For 8 crystals that contain lanthanum, the mean nearest-neighbour distance and density were calculated with PET-OMat-S using UPET, and the results are collected in the following table. Unlike the other columns, the mean atomic mass is not calculated but follows directly from the formula.

```
crystal                mean atomic mass (u)  mean nearest-neighbour distance (Å)  density (g/cm³)
LaCdIr (P-62m)                       147.85                               2.9376            10.48
LaDyRu6C4 (P6/mmm)                    79.66                               2.2795            10.28
LaNi3Pb2 (P6/mmm)                    121.56                               2.7631            10.08
La2ZnAg2Sn (Pc)                      112.94                               2.8560             7.38
La2Al3Ga3Pd4 (P6/mmm)                 82.80                               2.7423             7.32
La2CoRuO6 (P2_1/c)                    53.38                               2.1037             6.98
La6GaAs (P4/mmm)                     122.26                               3.4403             6.93
La2Cu2I (P-6m2)                      106.36                               2.9262             6.37
```

In most cases, a crystal with a larger mean nearest-neighbour distance also has a higher mean atomic mass. For La2Cu2I and LaNi3Pb2 the tendency does not hold. With 2.9262 Å, the mean nearest-neighbour distance of La2Cu2I is larger than the 2.7631 Å of LaNi3Pb2, yet its mean atomic mass, 106.36 u, is lower than 121.56 u. For LaNi3Pb2, the mean nearest-neighbour distance is 2.7631 Å and the mean atomic mass is 121.56 u. For La2Al3Ga3Pd4, the mean nearest-neighbour distance is nearly the same at 2.7423 Å, while the mean atomic mass is clearly different at 82.80 u. It should be kept in mind that such calculations say nothing about whether every one of these crystals can be made. Some exist only on paper.